### Crystals of space group F-43m compared by formation energy and elastic constant C44

Below are the formation energy and elastic constant C44 of 16 crystals of space group F-43m. Each value comes from a SevenNet-0 calculation carried out in SevenNet.

```
crystal,formation energy (eV/atom),C44 (GPa)
Be4CdCu,0.02,35.8
ScNbFe4,-0.28,65.1
ScZrCo4,-0.35,50.8
TiCu2Ir,-0.35,43.4
ScTiCo4,-0.36,57.5
ScHfCo4,-0.38,54.3
HfPd5,-0.46,38.1
LiYbRhSb,-0.77,44.4
K2ZrZnSe4,-0.78,8.9
LiYRhSb,-0.79,41.3
MgZnIn4N4F4,-0.80,32.2
ZnIn4HgO8,-1.38,50.7
SiPbO4,-1.59,18.1
SiCO4,-1.74,95.9
MgZnGa4O8,-1.99,92.8
CaLaTiAlO6,-3.23,106.0
```

Among these crystals, CaLaTiAlO6 has the lowest formation energy, -3.23 eV/atom, and Be4CdCu the highest, 0.02 eV/atom. In this table, the formation energy and the elastic constant C44 show no clear relation to each other.